Formation energy, volume per atom and c-axis phonon-limited resistivity at 300 K across crystals that contain tantalum

Let's start with the table. It has 14 crystals that contain tantalum, and the formation energy, volume per atom and c-axis phonon-limited resistivity at 300 K for each come from calculations with r2SCAN in the unnamed plane-wave code.

| crystal | formation energy (eV/atom) | volume per atom (Å³) | c-axis phonon-limited resistivity at 300 K (μΩ cm) |
|---|---|---|---|
| ZrTaAlC (P-6m2) | -0.70 | 15.62 | 55.34 |
| ZrTaNb2N4 (P3m1) | -1.43 | 10.94 | 104.21 |
| BaNaTa2O6 (P4/mmm) | -3.02 | 13.03 | 13.65 |
| Ta3B2 (P4/mbm) | -0.74 | 12.57 | 6.66 |
| ZrTaAl2 (P4/mmm) | -0.36 | 17.76 | 17.90 |
| TaNbGe (P3m1) | 0.02 | 18.22 | 27.01 |
| Ta2NbN3 (P-62m) | -1.36 | 11.37 | 13.29 |
| TiTaRe2 (P4mm) | -0.25 | 15.67 | 12.09 |
| TaAl3Rh2 (P4mm) | -0.73 | 14.49 | 47.31 |
| TaMoC2 (P-6) | -0.06 | 11.52 | 104.44 |
| Ta2P3 (P-6m2) | -0.72 | 16.92 | 170.99 |
| TaNbSi2C4 (P3m1) | -0.08 | 12.29 | 96.64 |
| TaAu3 (P4/mmm) | -0.08 | 17.44 | 18.14 |
| TaAlCoNi (P4mm) | -0.37 | 12.69 | 20.25 |

Among these crystals, Ta2P3 has the highest c-axis phonon-limited resistivity at 300 K, 170.99 μΩ cm, while Ta3B2 has the lowest, 6.66 μΩ cm. C-axis phonon-limited resistivity at 300 K and formation energy don't seem to be connected in any clear way for these crystals. Compare ZrTaNb2N4 and TaMoC2. Their c-axis phonon-limited resistivity at 300 K is nearly the same, 104.21 μΩ cm and 104.44 μΩ cm, but their formation energy differs clearly, -1.43 eV/atom against -0.06 eV/atom. The 3 crystals that contain carbon have a mean c-axis phonon-limited resistivity at 300 K of 85.47 μΩ cm, and the rest have one of 41.05 μΩ cm.